The entries in the table are the elastic constant C11, Young's modulus and elastic constant C33 of 12 crystals that contain thorium, computed with SevenNet-0 in SevenNet 0.13.0.

| crystal | structure | C11 (GPa) | Young's modulus (GPa) | C33 (GPa) |
|---|---|---|---|---|
| ThK2F6 | P-62m | 61.6 | 45.7 | 114.28 |
| ThCs2F6 | P-62m | 64.0 | 41.6 | 94.73 |
| ThSbTe | P4/nmm | 81.5 | 55.4 | 98.42 |
| Th2Al | I4/mcm | 96.2 | 45.2 | 92.53 |
| ThAlRh | P-62m | 133.0 | 48.5 | 169.16 |
| ThPd2Ge2 | I4/mmm | 156.8 | 54.3 | 164.85 |
| ThCo2H2 | P6/mmm | 164.4 | 64.5 | 182.00 |
| ThCo2Ge2 | P4/nmm | 176.5 | 76.0 | 167.76 |
| ThCu2H2 | P6/mmm | 176.6 | 90.5 | 159.04 |
| ThOs2Ge2 | I4/mmm | 185.7 | 67.3 | 195.41 |
| ThRu2Ge2 | I4/mmm | 201.1 | 87.6 | 199.39 |
| ThNi2H2 | P6/mmm | 219.6 | 85.0 | 201.50 |

The Young's modulus and the elastic constant C11 go roughly hand in hand: a higher Young's modulus usually comes with a higher elastic constant C11. An exception is found in ThSbTe and ThAlRh, where the crystal with the higher Young's modulus, ThSbTe (55.4 GPa against 48.5 GPa), has the lower elastic constant C11, 81.5 GPa against 133.0 GPa.

One more exception involves ThCu2H2 and ThNi2H2. If we compare the two, the Young's modulus of ThCu2H2 is higher, 90.5 GPa against 85.0 GPa. Its elastic constant C11, however, is lower: 176.6 GPa for ThCu2H2 and 219.6 GPa for ThNi2H2. The highest Young's modulus in the table belongs to ThCu2H2 (90.5 GPa), the lowest to ThCs2F6 (41.6 GPa).